Crystals that contain phosphorus, calculated band gaps

Below are the band gaps of 10 crystals that contain phosphorus. The values come from HSE06@PBE calculations done in GPAW, not from measurement. The crystal structures were relaxed beforehand with r2SCAN+rVV10, a different method from the one used for these values. Keep in mind that the mean atomic mass comes from the formula alone, not from the calculations.

```
crystal     structure  mean atomic mass (u)  band gap (eV)
PbPTe3            R-3                 124.2           1.35
NbTl3P2Cl2       Fmm2                 104.9           1.43
Ge2P2Te5        P-3m1                  93.9           0.41
SnPBr            P3m1                  76.5           1.22
SnPS3             R-3                  49.2           2.10
GaBAsP            R3m                  46.6           1.37
MgSnP2S6           C2                  39.7           2.28
SnPHO3             Cc                  33.1           4.33
Al3B5P2N6        P3m1                  17.6           0.56
B2PN            P-6m2                  16.7           0.68
```

Sorting by the band gap does not put the mean atomic mass in any recognisable order here.